## Table of densities of states near the Fermi level for crystals that contain nitrogen

We calculated the densities of states near the Fermi level of 14 crystals that contain nitrogen with revPBE, using GPAW, and collected the results in this table. All geometries were relaxed with PBEsol first, and the values here were calculated on those. The mean atomic mass isn't a calculated result. It follows directly from the formula.

| crystal | mean atomic mass (u) | DOS within 0.2 eV of the Fermi level (states/eV per atom) |
|---|---|---|
| HfNb4N5 (Immm) | 62.01 | 0.35 |
| ZrNb4N5 (Immm) | 53.29 | 0.36 |
| In4Sb2PN (Pmm2) | 93.47 | 0.16 |
| AlGa2AsN2 (P3m1) | 44.89 | 0.14 |
| NbN (rock salt) | 53.46 | 0.48 |
| In2AsN (P3m1) | 79.64 | 0.18 |
| HfTiRuN3 (Imm2) | 61.57 | 0.38 |
| Ti2N (rutile) | 36.58 | 0.47 |
| Ti2W3CN4 (P3m1) | 71.53 | 0.39 |
| W4MoN5 (P-6m2) | 90.13 | 0.56 |
| Hf2N (rutile) | 123.66 | 0.41 |
| NbN (WC type) | 53.46 | 0.11 |
| HfTiNbN3 (I4mm) | 60.21 | 0.37 |
| ZrHf2MoN4 (P3m1) | 75.02 | 0.39 |

In this table, the density of states near the Fermi level and the mean atomic mass don't seem to be related in any clear way. W4MoN5 comes out on top for density of states near the Fermi level with 0.56 states/eV per atom, while NbN (WC type) sits at the bottom with 0.11 states/eV per atom.